Calculations with SevenNet-l3i5 in SevenNet 0.13.0 supplied the bulk modulus and elastic constant C44 shown here for 9 crystals of space group R3m that contain oxygen. Only the formula is needed for the mean atomic mass, so it is not a result of the calculations.

| crystal | bulk modulus (GPa) | mean atomic mass (u) | C44 (GPa) |
|---|---|---|---|
| HgGeSnO | 43 | 102 | 13 |
| BaSrTi2O6 | 106 | 42 | 27 |
| BaTiO3 | 94 | 47 | 29 |
| MnGaInO4 | 135 | 43 | 35 |
| In2CO | 99 | 64 | 38 |
| Mg3GaInO6 | 128 | 32 | 50 |
| Mg3AlInO6 | 132 | 28 | 51 |
| HfSnPb2O6 | 119 | 81 | 58 |
| HfTiCO | 181 | 64 | 69 |

At 69 GPa, the elastic constant C44 of HfTiCO is the highest listed. HgGeSnO sits at the other end with 13 GPa. Bulk modulus and elastic constant C44 tend to rise together here: where the bulk modulus is higher, the elastic constant C44 is usually higher too. For MnGaInO4 (bulk modulus 135 GPa, elastic constant C44 35 GPa) and HfSnPb2O6 (bulk modulus 119 GPa, elastic constant C44 58 GPa), the tendency fails: the higher bulk modulus belongs to MnGaInO4, yet its elastic constant C44 is lower.